## Calculated gap between filled and empty levels and maximum atomic spin moment for point defects in crystals that contain nitrogen

This report covers 7 point defects in crystals that contain nitrogen. Their gap between filled and empty levels and maximum atomic spin moment were obtained from BLYP calculations carried out with SIESTA. Before these calculations, the structures had already been relaxed with PBEsol.

\begin{tabular}{lrrrr}
\hline
crystal & crystal structure & defect & gap between filled and empty levels (eV) & max. spin moment of an atom (μB) \\
\hline
Si3N4 & P6\_3/m & Si vacancy, cell of 27 atoms & 0.000 & 0.82 \\
Sc4InN5 & I4/m & Sc vacancy, cell of 29 atoms & 0.000 & 0.17 \\
InAlN2 & P3m1 & In vacancy, cell of 35 atoms & 0.119 & 0.60 \\
Li4NCl & C2/m & Pb-doped, −1.5\% biaxial strain in the (10-10) plane, cell of 24 atoms & 0.168 & 0.38 \\
Si2N2O & Cmc2\_1 & Sb-doped, cell of 30 atoms & 0.478 & 0.30 \\
Al5BN6 & R3 & B interstitial, cell of 49 atoms & 1.001 & 0.48 \\
LiH2N & I-4 & C-doped, cell of 32 atoms & 1.333 & 0.67 \\
\hline
\end{tabular}

The gap between filled and empty levels does not follow the maximum atomic spin moment in any clear way across these crystals.